In VASP, with LAK, the maximum gap near the Fermi level and change in volume per atom were calculated for 6 point defects in crystals that contain lithium, and the table reports the results.

| crystal | crystal structure | defect | max. gap near the Fermi level (eV) | change in volume (%) |
|---|---|---|---|---|
| LiNbO2 | P6_3/mmc | 25% Se | 0.8 | 20.2 |
| Li2ZrTeO6 | R3 | 25% Pb | 1.5 | 11.4 |
| NaLiNb2O6 | R3 | Hg-doped, cell of 40 atoms | 3.2 | 3.1 |
| LiTaO3 | R3c | 25% Hf | 4.4 | 2.2 |
| Li2PtH4 | I4/mmm | Ag-doped, cell of 28 atoms | 1.2 | 1.0 |
| Li4PbSe2I2 | P4/mmm | 25% S | 1.0 | −7.9 |

The change in volume per atom ranges from −7.9 % for Li4PbSe2I2 with 25% S to 20.2 % for LiNbO2 with 25% Se. Between the maximum gap near the Fermi level and the change in volume per atom, no clear relation can be seen in these results.